## Calculated values of defect formation energy and maximum gap near the Fermi level across oxygen vacancies in crystals that contain oxygen

The table lists the defect formation energy and maximum gap near the Fermi level of 10 oxygen vacancies in crystals that contain oxygen. We calculate all values with PBEsol in GPAW 26.7.0.

```
crystal,crystal structure,defect,defect formation energy (eV),max. gap near the Fermi level (eV)
Mg2ZnO3,C2/m,"O vacancy (site 2 of 4), cell of 23 atoms",6.0,1.75
HfTi3O8,Immm,"O vacancy (site 1 of 3), cell of 35 atoms",5.8,2.46
SrTiO3,cubic perovskite,"O vacancy, cell of 34 atoms",5.1,2.20
Si3GeO8,C2,"O vacancy (site 3 of 4), cell of 23 atoms",4.9,4.56
Mg2GeSnO6,R3,"O vacancy (site 2 of 2), cell of 39 atoms",4.8,2.10
MgZn2O3,I-4m2,"O vacancy (next to 2 Mg and 2 Zn), cell of 29 atoms",4.7,1.89
ScInO3,P6_3/mmc,"O vacancy (4-fold site), cell of 29 atoms",4.7,1.18
Si3CO8,C2,"O vacancy (site 2 of 4), cell of 23 atoms",4.5,5.60
SiGeO4,C222_1,"O vacancy (site 1 of 2), cell of 23 atoms",3.8,4.32
BaSb2O6,P-31m,"O vacancy, cell of 26 atoms",3.7,1.60
```

The table spans defect formation energy values between 3.7 eV, for the O vacancy in BaSb2O6, and 6.0 eV, for the O vacancy in Mg2ZnO3. We find no clear trend linking the defect formation energy to the maximum gap near the Fermi level across these crystals. Defect energies refer to neutral defects, with atoms exchanged with the pure elements.